# Crystals of space group Pmm2 compared by bulk modulus and volume per atom

Tabulated are calculated bulk modulus and volume per atom (PBEsol, VASP 6.6.1) for 7 crystals of space group Pmm2.

| crystal | bulk modulus (GPa) | volume per atom (Å³) |
|---|---|---|
| Al2GaInSb2As2 | 57 | 27.117 |
| Sc3Al2InN6 | 215 | 10.547 |
| SiGe2Pb | 56 | 25.985 |
| Ni2SiGe | 170 | 12.069 |
| PtRhMo2 | 303 | 14.635 |
| Ga2In2Sb3As | 50 | 29.939 |
| MgCd3Te2SeS | 46 | 29.671 |

Volume per atom and bulk modulus tend to move in opposite directions across the table. An exception is Al2GaInSb2As2: its volume per atom is larger than that of SiGe2Pb (27.117 Å³ against 25.985 Å³), yet its bulk modulus is higher (57 GPa against 56 GPa). Extremes of bulk modulus: PtRhMo2 at 303 GPa and MgCd3Te2SeS at 46 GPa.